# Comparison of crystals of space group Cm that contain tellurium by formation energy, effective electron mass, effective hole mass and volume per atom

We calculated the formation energy, effective electron mass, effective hole mass and volume per atom of 12 crystals of space group Cm that contain tellurium with LDA in CP2K 2026.2 and list the results below.

| crystal | formation energy (eV/atom) | electron mass (mₑ) | hole mass (mₑ) | volume per atom (Å³) |
|---|---|---|---|---|
| Bi4Te3S3 | −0.2726 | 0.31 | 0.332 | 28.501 |
| Cd5HgTe6 | −0.3321 | 0.03 | 0.091 | 33.599 |
| ZnCd3Te4 | −0.3696 | 0.06 | 0.175 | 31.922 |
| Zn5HgTe6 | −0.3728 | 0.07 | 0.164 | 28.324 |
| Cd6Te5Se | −0.3856 | 0.05 | 0.136 | 32.516 |
| Mo4Te4Se3S | −0.4717 | 0.56 | 1.432 | 21.997 |
| Zn4Te3S | −0.4965 | 0.12 | 0.228 | 25.047 |
| Ga4TeSe2S | −0.5301 | 0.12 | 0.224 | 24.303 |
| Mg2ZnCdTe4 | −0.5901 | 0.12 | 0.330 | 31.692 |
| Mg3Cd3Te5Se | −0.6231 | 0.11 | 0.296 | 32.200 |
| Mg3Hg2Te3S2 | −0.6603 | 0.10 | 0.477 | 28.927 |
| Zn4TeSeS2 | −0.6956 | 0.12 | 0.293 | 21.499 |

At the top of the effective hole mass scale stands Mo4Te4Se3S with 1.432 mₑ, at the bottom Cd5HgTe6 with 0.091 mₑ. Ordered by effective hole mass, the crystals fall roughly into the same order of effective electron mass. One departure from this trend concerns Mg3Hg2Te3S2 and Zn4Te3S. Although the effective hole mass of Mg3Hg2Te3S2 is larger (0.477 mₑ versus 0.228 mₑ), its effective electron mass is smaller (0.10 mₑ versus 0.12 mₑ). Because LDA usually underestimates volumes slightly, the resulting densities are slightly high.